Listed below are the maximum atomic spin moment and gap between filled and empty levels of 15 point defects in crystals that contain oxygen, as calculated using PBEsol+U and the SIESTA 5.4.2 code. Prior to these calculations, the geometries were relaxed with r2SCAN.

| crystal | crystal structure | defect | max. spin moment of an atom (μB) | gap between filled and empty levels (eV) |
|---|---|---|---|---|
| Li6BrClO2 | P4/mmm | Ni-doped, cell of 30 atoms | 0.90 | 2.00 |
| Mg2V2O7 | P-1 | 3.57% As | 1.07 | 0.94 |
| NiCO3 | R-3c | C interstitial, cell of 41 atoms | 1.75 | 0.84 |
| SnO2 | P4_2/mnm | Mn-doped, cell of 24 atoms | 3.08 | 0.68 |
| HfVO4 | Pmn2_1 | V-on-Hf antisite, cell of 24 atoms | 1.68 | 0.66 |
| CaTiGeO5 | C2/c | Ta-doped, cell of 32 atoms | 0.66 | 0.52 |
| La2O3 | P-3m1 | Pb-doped, cell of 45 atoms | 0.23 | 0.23 |
| Ta2O5 | C2/c | Mn-doped, cell of 28 atoms | 2.38 | 0.11 |
| HfTi4Pb5O15 | Cm | Ti-on-Pb antisite (site 2 of 5), cell of 25 atoms | 1.31 | 0.00 |
| WO3 | ReO3 type | W vacancy, cell of 31 atoms | 0.85 | 0.00 |
| CuScO2 | P6_3/mmc | P-doped, cell of 32 atoms | 0.44 | 0.00 |
| ZnO | wurtzite | Cr-doped, cell of 48 atoms | 3.52 | 0.00 |
| ZnAlInO4 | Imma | Cd-doped, cell of 28 atoms | 0.16 | 0.00 |
| SrCaTi2O6 | I-42m | Ti vacancy, cell of 39 atoms | 0.41 | 0.00 |
| CrPO4 | Cmcm | 25% Sn | 2.88 | 0.00 |

Within this set, the maximum atomic spin moment does not vary in any consistent way with the gap between filled and empty levels.